This table reports calculated band gap and lattice parameter a for 6 crystals of space group P-43m that contain antimony. All values come from rSCAN calculations performed in VASP.

```
crystal,band gap (eV),a (Å)
In4SbAs3,0.00,6.23
Ga4SbAs3,0.37,5.79
Ta4Fe4BiSb3,1.03,5.94
Al4SbAs3,1.06,5.80
Al4Sb3As,1.09,6.06
Ta4Fe4Bi3Sb,1.11,6.01
```

No clear relation between band gap and lattice parameter a is apparent in this table. In4SbAs3 shows the largest lattice parameter a in the set, 6.23 Å, while the smallest lattice parameter a, 5.79 Å, is found for Ga4SbAs3. Moving down the group for the element that varies gives Al4SbAs3 5.80 Å, Ga4SbAs3 5.79 Å, In4SbAs3 6.23 Å, a sequence in which the lattice parameter a follows no single direction.